## Crystals of four elements compared by formation energy, volume per atom and density

This section collects formation energy, volume per atom and density for 7 crystals of four elements. The values are results of PBEsol calculations carried out with VASP 6.6.1. Note on the table: the mean atomic mass follows from the formula and is not an output of the calculations.

```
crystal           formation energy (eV/atom)  volume per atom (Å³)  density (g/cm³)  mean atomic mass (u)
KBaInP2 (P-4m2)                       -0.273                 37.54             3.12                    71
AlGa4BP6 (Cm)                         -0.325                 18.57             3.74                    42
Ga5BSb5As (Pmm2)                       0.038                 25.67             5.62                    87
La2MnSnO6 (C2/m)                      -2.589                 13.27             6.85                    55
YFeNi3Cu (P-6m2)                      -0.221                 13.46             7.90                    64
Ag3Pb3AsP2 (P-6)                       0.083                 21.26             9.39                   120
HfMoCN (P-6)                          -0.731                 11.65            10.71                    75
```

The density ranges from 3.12 g/cm³ for KBaInP2 to 10.71 g/cm³ for HfMoCN. There is a general tendency for the density to be lower in crystals whose volume per atom is larger. Against this trend, Ag3Pb3AsP2 has a larger volume per atom than La2MnSnO6 (21.26 Å³ versus 13.27 Å³), and still the density of Ag3Pb3AsP2 is higher: 9.39 g/cm³ against 6.85 g/cm³. The higher density of Ag3Pb3AsP2 comes entirely from its heavier atoms. Its mean atomic mass is 120 u, whereas that of La2MnSnO6 is 55 u, and this more than offsets the larger volume per atom of Ag3Pb3AsP2, because density is mean atomic mass divided by volume per atom. The 3 crystals that contain phosphorus have a mean density of 5.42 g/cm³, the others one of 7.77 g/cm³.

Not every crystal considered here is necessarily one that can be made. The calculations do not decide this, and some of the structures exist only on paper.